I ran MACE-MPA-0 calculations in MACE for 13 crystals that contain gallium, and the table gives the resulting maximum zone-centre phonon frequency without LO shift, bulk modulus, longitudinal speed of sound and transverse speed of sound.

| crystal | structure | max. phonon at Γ, no LO shift (cm⁻¹) | bulk modulus (GPa) | longitudinal speed of sound (km/s) | transverse speed of sound (km/s) |
|---|---|---|---|---|---|
| GaB6As | C2 | 860.21 | 114 | 6.3 | 2.859 |
| Al3GaInN5 | R3m | 812.48 | 174 | 7.9 | 4.396 |
| YGaN2 | Cm | 618.23 | 104 | 5.4 | 2.604 |
| ScGaIn4N6 | C2/m | 549.78 | 167 | 6.1 | 3.378 |
| Al3Ga2InP6 | Pm | 425.92 | 86 | 6.5 | 3.522 |
| AlGa2In2P5 | R3m | 420.94 | 76 | 5.6 | 3.042 |
| AlGa4As4P | Imm2 | 388.69 | 73 | 5.2 | 2.841 |
| AlGa2As3 | I-4m2 | 336.53 | 71 | 5.0 | 2.718 |
| GaInS3 | R32 | 322.39 | 80 | 4.9 | 2.170 |
| LiGa2Ag | P2/m | 314.48 | 49 | 3.4 | 1.632 |
| Al2Ga2Sb3As | P-4m2 | 297.73 | 54 | 4.4 | 2.384 |
| NaEuGa6 | P4/mmm | 223.98 | 38 | 3.4 | 1.916 |
| Ga3In5Au4 | P-43m | 147.78 | 57 | 2.8 | 1.225 |

The highest bulk modulus in the table belongs to Al3GaInN5 (174 GPa), and the lowest to NaEuGa6 (38 GPa). On the whole, the maximum zone-centre phonon frequency without LO shift follows the bulk modulus: where the bulk modulus is higher, the maximum zone-centre phonon frequency without LO shift is usually higher too. One departure from the trend: GaInS3 has a higher bulk modulus than AlGa4As4P (80 GPa versus 73 GPa), while its maximum zone-centre phonon frequency without LO shift is lower (322.39 cm⁻¹ versus 388.69 cm⁻¹). For the 3 crystals that contain nitrogen, the bulk modulus averages 148 GPa. The remaining crystals average 70 GPa.